The following table holds calculated values of the density of states near the Fermi level and maximum atomic spin moment for 6 aluminium-doped crystals. The calculations were done with r2SCAN in VASP 6.6.1. All structures used here had first been relaxed with PBEsol.

| crystal | crystal structure | defect | DOS within 0.4 eV of the Fermi level (states/eV per atom) | max. spin moment of an atom (μB) |
|---|---|---|---|---|
| BaCu3O4 | Cmmm | Al-doped, cell of 32 atoms | 0.2 | 0.5 |
| VO2 | P4_2/mnm | Al-doped, cell of 24 atoms | 0.4 | 1.1 |
| FeCo | CsCl type | Al-doped, cell of 32 atoms | 0.5 | 3.0 |
| Fe5SiB2 | I4/mcm | Al-doped, cell of 32 atoms | 0.6 | 2.5 |
| SrMn2As2 | P-3m1 | Al-doped, cell of 30 atoms | 0.7 | 3.8 |
| Fe | hcp | Al-doped, cell of 36 atoms | 1.0 | 2.6 |

Where the maximum atomic spin moment is larger, the density of states near the Fermi level is mostly higher too. Against this tendency, Al-doped FeCo has a larger maximum atomic spin moment than Al-doped Fe5SiB2 (3.0 μB against 2.5 μB) and still a lower density of states near the Fermi level (0.5 states/eV per atom against 0.6 states/eV per atom).